For 9 crystals of space group Pmmm that contain gold, I calculated the lattice parameter a and density with r2SCAN, using VASP. The values are collected below.

| crystal | a (Å) | density (g/cm³) |
|---|---|---|
| InCuAu2 | 3.860 | 13.949 |
| CoCuAuSn | 3.654 | 12.265 |
| Co2Cu2AgAuSn2 | 3.931 | 11.033 |
| In3Ag12Au | 4.175 | 10.511 |
| Ba2LaAu3O7 | 4.015 | 8.704 |
| CsKNa2Au4 | 3.771 | 7.614 |
| Ba2AuSbTe4 | 4.725 | 6.084 |
| Ba2AuSbSe4 | 4.430 | 5.956 |
| Ba2AuSbS4 | 4.235 | 5.182 |

The largest lattice parameter a in the table belongs to Ba2AuSbTe4 (4.725 Å), and the smallest to CoCuAuSn (3.654 Å). As a rule, though not without exceptions, a higher density goes together with a smaller lattice parameter a in this table. Compare Co2Cu2AgAuSn2 with CsKNa2Au4. The density is 11.033 g/cm³ for Co2Cu2AgAuSn2 and 7.614 g/cm³ for CsKNa2Au4, so it is higher for Co2Cu2AgAuSn2, yet the lattice parameter a of Co2Cu2AgAuSn2, 3.931 Å, is larger than the 3.771 Å of CsKNa2Au4.